The 13 crystals that contain oxygen in the table were treated with r2SCAN in the unnamed plane-wave code, and their electronic permittivity and volume per atom are given as calculated.

```
crystal     structure  electronic relative permittivity  volume per atom (Å³)
ThO2           rutile                              4.01                17.301
BaZrO3         I4/mcm                              4.48                14.867
MgZn4S2O3          Cm                              4.70                14.571
CsPH2O4        P2_1/m                              2.34                14.514
BaSrTe4O12       Amm2                              4.13                14.411
HfPbO3            R3m                              5.32                14.396
SrPtTeO6         P312                              4.06                14.231
LuY2ScO6           Cm                              3.94                14.083
HfTiO4             Cm                              4.50                13.282
YIn3O6             R3                              4.25                13.200
Lu2O3            C2/m                              4.15                12.949
LiNbO3           C2/c                              3.99                12.012
SnO2             Pbcn                              4.21                11.863
```

No consistent trend links the electronic permittivity to the volume per atom here. The smallest volume per atom, 11.863 Å³, belongs to SnO2, and the largest, 17.301 Å³, to ThO2. Although the volume per atom is almost equal for the two crystals (14.514 Å³ for CsPH2O4, 14.411 Å³ for BaSrTe4O12), they differ clearly in electronic permittivity (2.34 against 4.13).